# Calculated transverse speed of sound, minimum optical phonon frequency and Poisson's ratio of crystals of space group I-4

Listed below are the transverse speed of sound, minimum optical phonon frequency and Poisson's ratio of 12 crystals of space group I-4. All values were calculated with GFN1-xTB in tblite.

```
crystal,transverse speed of sound (km/s),min. optical phonon at Γ (cm⁻¹),Poisson's ratio
Si4PbC5,4.78,160.2,0.24
TiSi4GeN8,4.47,165.3,0.32
Si5SnN8,4.26,113.7,0.32
ZrSi5N8,4.01,108.7,0.36
Si4GePbN8,3.90,112.5,0.29
Al4GaP5,3.76,117.1,0.26
ZrSi4GeN8,3.54,82.4,0.37
Al4GaAs5,2.61,79.9,0.31
Ga5As4P,2.52,75.0,0.28
AlGa4As5,2.41,72.9,0.28
In5AsP4,2.16,58.7,0.34
In5SbP4,2.04,41.7,0.35
```

A higher transverse speed of sound mostly goes with a higher minimum optical phonon frequency. Compared with Al4GaP5, ZrSi5N8 has the higher transverse speed of sound (4.01 km/s against 3.76 km/s), yet its minimum optical phonon frequency is lower, at 108.7 cm⁻¹ against 117.1 cm⁻¹.